# Worked example with crystals of space group P3m1 and their density and volume per atom

For this exercise we took 12 crystals of space group P3m1 and calculated their density and volume per atom with PBE, using the unnamed code. The results are in the table. The mean atomic mass depended only on the formula, so it was not part of the calculated results.

| crystal | density (g/cm³) | volume per atom (Å³) | mean atomic mass (u) |
|---|---|---|---|
| AlB5P6 | 2.836 | 13.0 | 22.24 |
| ScAl3N4 | 3.390 | 11.1 | 22.74 |
| ZrAl3B3N | 4.033 | 11.2 | 27.33 |
| MoSiP3 | 3.761 | 19.2 | 43.39 |
| Mg5CdSe6 | 3.574 | 27.4 | 58.98 |
| Ga3P | 4.795 | 20.8 | 60.04 |
| Zn3BeSe4 | 4.914 | 22.0 | 65.13 |
| IrRuSi3 | 8.079 | 15.5 | 75.51 |
| AlIn2As3 | 4.855 | 27.4 | 80.23 |
| Cd2HgS3 | 5.488 | 26.3 | 86.93 |
| Cd4Se3 | 5.433 | 30.0 | 98.08 |
| Sn4AsSe | 6.385 | 27.3 | 104.79 |

When we sorted the crystals by mean atomic mass, the density mostly rose along with it: where the mean atomic mass was higher, the density was usually higher too. Not all crystals followed this. Compared with IrRuSi3, Cd4Se3 had a higher mean atomic mass, 98.08 u against 75.51 u, and still a lower density, 5.433 g/cm³ against 8.079 g/cm³. Cd4Se3 turned out less dense than IrRuSi3 even though its atoms were heavier. This was because the volume per atom of Cd4Se3 was 30.0 Å³, compared with 15.5 Å³ for IrRuSi3. Since density equals mean atomic mass over volume per atom, the larger volume outweighed the higher mass. Averaged over the 4 crystals that contain aluminium, the density was 3.779 g/cm³. Averaged over the others, it was 5.304 g/cm³. It is common for PBE to give slightly larger volumes than measurement does, and so slightly lower densities.